## Calculated elastic constant C33, longitudinal speed of sound and minimum direct gap for crystals of space group I-4m2 that contain oxygen

All values in the table are calculated results: the elastic constant C33, longitudinal speed of sound and minimum direct gap of 8 crystals of space group I-4m2 that contain oxygen, obtained with PBEsol in VASP.

| crystal | C33 (GPa) | longitudinal speed of sound (km/s) | minimum direct gap (eV) |
|---|---|---|---|
| ZrSiO4 | 323.13 | 8.021 | 3.482 |
| ZrGeO4 | 259.38 | 7.068 | 3.391 |
| LuNbSi2O8 | 481.96 | 7.822 | 2.991 |
| HfSiGeSnO8 | 438.58 | 7.107 | 2.901 |
| SnSiO4 | 282.62 | 7.360 | 2.705 |
| LaNbSi2O8 | 434.19 | 7.518 | 2.462 |
| NbGaO4 | 186.25 | 6.877 | 2.080 |
| CaZn2O3 | 117.88 | 5.740 | 1.475 |

In general, the minimum direct gap and the longitudinal speed of sound go up together, although not in every case. ZrGeO4 and LaNbSi2O8 depart from this pattern. The minimum direct gap is larger for ZrGeO4 (3.391 eV) than for LaNbSi2O8 (2.462 eV), yet the longitudinal speed of sound of ZrGeO4, at 7.068 km/s, is lower than the 7.518 km/s found for LaNbSi2O8.

On average, the minimum direct gap is 2.908 eV for the 5 crystals that contain silicon and 2.315 eV for the rest. The largest minimum direct gap we found belongs to ZrSiO4, at 3.482 eV. The smallest belongs to CaZn2O3, at 1.475 eV.